## Table of volume per atom, formation energy, elastic constant C44 and transverse speed of sound for crystals of space group R-3m

Calculations with PET-OMAD-S in UPET were carried out for 7 crystals of space group R-3m, and the resulting volume per atom, formation energy, elastic constant C44 and transverse speed of sound are collected in the table.

| crystal | volume per atom (Å³) | formation energy (eV/atom) | C44 (GPa) | transverse speed of sound (km/s) |
|---|---|---|---|---|
| NaSbTe2 | 31.11 | -0.43 | 19 | 1.744 |
| In2TeS | 25.39 | -0.35 | 21 | 1.657 |
| NaGaSe2 | 21.43 | -0.73 | 24 | 2.237 |
| Sc4InN5 | 11.43 | -1.63 | 110 | 4.942 |
| Sc4GaN5 | 10.78 | -1.71 | 99 | 4.943 |
| Sc4AlN5 | 10.56 | -1.92 | 145 | 5.958 |
| VMoN2 | 9.16 | -0.72 | 129 | 3.224 |

Transverse speed of sound and formation energy run roughly against each other: the crystals with a higher transverse speed of sound mostly have a lower formation energy. An exception is found for VMoN2 and NaGaSe2: VMoN2 has the higher transverse speed of sound of the two (3.224 km/s against 2.237 km/s), yet its formation energy is higher (-0.72 eV/atom against -0.73 eV/atom).

Of all entries, Sc4AlN5 has the highest transverse speed of sound, at 5.958 km/s, while In2TeS has the lowest transverse speed of sound, at 1.657 km/s. A mean transverse speed of sound of 5.281 km/s is obtained for the 3 crystals that contain scandium, compared with 2.216 km/s for the others. A steady decrease in transverse speed of sound is seen when one element is replaced by the next one down its group: Sc4AlN5 5.958 km/s, Sc4GaN5 4.943 km/s, Sc4InN5 4.942 km/s.